Crystals of space group R-3m: calculated effective electron mass and effective hole mass

Here are the effective electron mass and effective hole mass I calculated for 7 crystals of space group R-3m, using PBEsol as implemented in Quantum ESPRESSO. The crystal structures themselves had been relaxed beforehand with PBE.

```
crystal  electron mass (mₑ)  hole mass (mₑ)
YInN2                   0.2            0.43
YAlN2                   0.3            0.43
ScInN2                  0.4            0.41
YGaN2                   0.4            0.65
HfSi5N8                 0.4            0.61
CaCN2                   0.6            0.86
TiSn3S8                 0.6            0.94
```

- No crystal in the table has an effective hole mass above that of TiSn3S8, which is 0.94 mₑ, or below that of ScInN2, which is 0.41 mₑ.
- The effective hole mass follows the effective electron mass fairly well, in the sense that crystals whose effective electron mass is larger mostly have a larger effective hole mass too.
- Not every pair fits, though. ScInN2 has an effective electron mass of 0.4 mₑ and YInN2 one of 0.2 mₑ, so ScInN2 is the one with the larger effective electron mass, and still its effective hole mass of 0.41 mₑ is smaller than the 0.43 mₑ of YInN2.